## Calculated outward shift of the neighbours and maximum shift of a host atom of point defects in crystals that contain titanium

For 11 point defects in crystals that contain titanium, I computed the outward shift of the neighbours and maximum shift of a host atom with MACE at the MACE-MPA-0 level, and the results are collected in the following table.

| crystal | crystal structure | defect | mean outward shift of neighbours (Å) | max. shift of a host atom (Å) |
|---|---|---|---|---|
| ZrTiPb2O6 | Imm2 | Ti-on-Zr antisite, cell of 40 atoms | -0.10 | 0.153 |
| Ti4H5 | P-42m | H vacancy (site 1 of 3), cell of 35 atoms | -0.03 | 0.064 |
| Ti3Mn8Al | P3m1 | Mn vacancy (site 1 of 4), cell of 35 atoms | -0.03 | 0.044 |
| TiNbAl2Ru4 | P4/mmm | Ti-on-Al antisite (site 2 of 2), cell of 32 atoms | -0.02 | 0.033 |
| TiPtSn | half-Heusler | Sn vacancy, cell of 23 atoms | -0.01 | 0.030 |
| Ti3Ta3Si2C4 | P3m1 | Ta vacancy (site 1 of 3), cell of 47 atoms | 0.01 | 0.204 |
| Zr2Ti3N5 | C2/m | Zr vacancy, cell of 29 atoms | 0.02 | 0.151 |
| TiNbC2 | R-3m | C vacancy, cell of 27 atoms | 0.11 | 0.135 |
| BaSrTi2O6 | Imm2 | Ti vacancy, cell of 29 atoms | 0.16 | 0.264 |
| MgTiO3 | C2/m | O vacancy (5-fold site), cell of 29 atoms | 0.19 | 0.284 |
| TiMoBi2O8 | C2 | O vacancy (site 2 of 4), cell of 23 atoms | 0.59 | 0.687 |

The O vacancy in TiMoBi2O8 has the largest maximum shift of a host atom in the table, at 0.687 Å, while the Sn vacancy in TiPtSn has the smallest, at 0.030 Å. Where one crystal has a larger maximum shift of a host atom than another, its outward shift of the neighbours is in most cases larger too. The Ti-on-Zr antisite in ZrTiPb2O6 does not fit this tendency: its maximum shift of a host atom is larger than that of the Sn vacancy in TiPtSn (0.153 Å against 0.030 Å), yet its outward shift of the neighbours is smaller (-0.10 Å against -0.01 Å). Another case I found runs against the trend as well. For the Ta vacancy in Ti3Ta3Si2C4 the maximum shift of a host atom is 0.204 Å and for the C vacancy in TiNbC2 it is 0.135 Å, so the Ta vacancy in Ti3Ta3Si2C4 has the larger maximum shift of a host atom. Even so, the outward shift of the neighbours of the Ta vacancy in Ti3Ta3Si2C4, 0.01 Å, is smaller than that of the C vacancy in TiNbC2, 0.11 Å. Averaged over the 4 crystals that contain oxygen, the maximum shift of a host atom is 0.347 Å. For the rest of the table, the mean is 0.094 Å.